Below are 6 point defects in crystals that contain ruthenium with their density of states near the Fermi level and change in volume per atom, calculated with LDA using SIESTA 5.4.2.

```
crystal    crystal structure                                            defect  DOS within 0.4 eV of the Fermi level (states/eV per atom)  change in volume (%)
RuWO5                   Amm2                                              5% F                                                       0.22                 0.771
Ti4AlRu5              P4/mmm                                            25% Hf                                                       0.30                 3.269
Al3NiRu2                Cmmm  25% Au, +0.75% biaxial strain in the (001) plane                                                       0.35                 1.163
Sr2ZrRuO6               I4/m                                           8.33% F                                                       0.36                 0.953
Ir3RuO8                 Cmmm                                           12.5% F                                                       0.44                 2.061
Ru3WO8                   R-3                                           6.25% F                                                       0.56                 0.785
```

The largest change in volume per atom belongs to Ti4AlRu5 with 25% Hf (3.269 %), the smallest change in volume per atom to RuWO5 with 5% F (0.771 %). In this set, the change in volume per atom and the density of states near the Fermi level seem to vary independently of each other. RuWO5 with 5% F and Ru3WO8 with 6.25% F have nearly the same change in volume per atom (0.771 % and 0.785 %) but clearly different density of states near the Fermi level (0.22 states/eV per atom and 0.56 states/eV per atom).